### Calculated ionisation energy, electron affinity and band gap of films that contain oxygen

Calculations with HSEsol in VASP 6.6.1 give the ionisation energy, electron affinity and band gap for the 12 films that contain oxygen in the table below. The atomic positions and cell shapes come from an earlier relaxation with PBEsol.

| crystal | crystal structure | film | ionisation energy (eV) | electron affinity (eV) | band gap (eV) |
|---|---|---|---|---|---|
| CuAgO(100) | P4_322 | 8.8 Å | 6.2 | 5.6 | 0.67 |
| SnSO(001) | P2_13 | 8.6 Å | 6.7 | 5.2 | 1.58 |
| ScInCu2O4(010) | C2/m | 6.5 Å | 5.4 | 3.3 | 2.09 |
| ZnO(001) | rock salt | 6.4 Å | 6.2 | 3.8 | 2.33 |
| Zn3CdO4(11-20) | P3m1 | 4.9 Å | 7.0 | 4.2 | 2.79 |
| Al2CO(11-20) | P-6m2 | 8.6 Å | 5.8 | 2.5 | 3.24 |
| Sr2TiO4(001) | I4/mmm | 18.8 Å | 5.1 | 1.6 | 3.49 |
| ScZnAlO4(11-20) | R3m | 6.5 Å | 6.5 | 2.4 | 4.15 |
| Lu2O3(10-11) | P-3m1 | 8.1 Å | 6.7 | 1.8 | 4.82 |
| SiO2(0001) | P3_221 | 9.1 Å | 9.7 | 4.4 | 5.31 |
| KBrO3(11-20) | R3m | 5.9 Å | 7.8 | 1.7 | 6.06 |
| Al2O3(0001) | R-3c | 10.8 Å | 7.9 | 1.5 | 6.46 |

The band gap is largest for Al2O3(0001), at 6.46 eV, and smallest for CuAgO(100), at 0.67 eV. On the whole, the band gap is smaller where the electron affinity is larger, although this is a tendency and not a strict rule. One exception: SiO2(0001) has a larger electron affinity than Al2CO(11-20) (4.4 eV against 2.5 eV), while its band gap is larger (5.31 eV against 3.24 eV).